# Shear modulus and elastic constant C33 of crystals of three elements

The following table gives the shear modulus and elastic constant C33 of 14 crystals of three elements. The values are results of MACE-MPA-0 calculations carried out in MACE 0.3.16. Mean atomic masses were obtained from the formulae rather than computed.

<table>
<tr><th>crystal</th><th>mean atomic mass (u)</th><th>shear modulus (GPa)</th><th>C33 (GPa)</th></tr>
<tr><td>MgGa6Pd (P4/mmm)</td><td>68.63</td><td>7.20</td><td>101</td></tr>
<tr><td>In4CuAg (I422)</td><td>105.12</td><td>11.94</td><td>75</td></tr>
<tr><td>Co2NiRh (P3m1)</td><td>69.87</td><td>97.84</td><td>381</td></tr>
<tr><td>Zr3CN2 (P-3m1)</td><td>52.28</td><td>161.54</td><td>454</td></tr>
<tr><td>InPbS2 (P4/mmm)</td><td>96.53</td><td>20.72</td><td>107</td></tr>
<tr><td>ZnCuO2 (P4/mmm)</td><td>40.23</td><td>38.70</td><td>192</td></tr>
<tr><td>Sc4InN5 (R-3m)</td><td>36.47</td><td>127.39</td><td>337</td></tr>
<tr><td>Sc5FeSb3 (P6_3/mcm)</td><td>71.77</td><td>33.93</td><td>97</td></tr>
<tr><td>Mn3Fe3Sn2 (P-6m2)</td><td>71.22</td><td>43.76</td><td>125</td></tr>
<tr><td>NdAuPb (P6_3mc)</td><td>182.80</td><td>33.97</td><td>73</td></tr>
<tr><td>CaCuO2 (P4/mmm)</td><td>33.91</td><td>68.62</td><td>198</td></tr>
<tr><td>Zn5Hg3S8 (P3m1)</td><td>74.07</td><td>23.79</td><td>117</td></tr>
<tr><td>ZnGeP2 (P-4m2)</td><td>49.99</td><td>31.98</td><td>103</td></tr>
<tr><td>MgFeCo2 (P4/mmm)</td><td>49.50</td><td>69.50</td><td>164</td></tr>
</table>

The shear modulus ranges from 7.20 GPa for MgGa6Pd to 161.54 GPa for Zr3CN2. On the whole, the elastic constant C33 is higher where the shear modulus is higher. An exception is NdAuPb: its shear modulus is higher than that of InPbS2 (33.97 GPa against 20.72 GPa), yet its elastic constant C33 is lower (73 GPa against 107 GPa).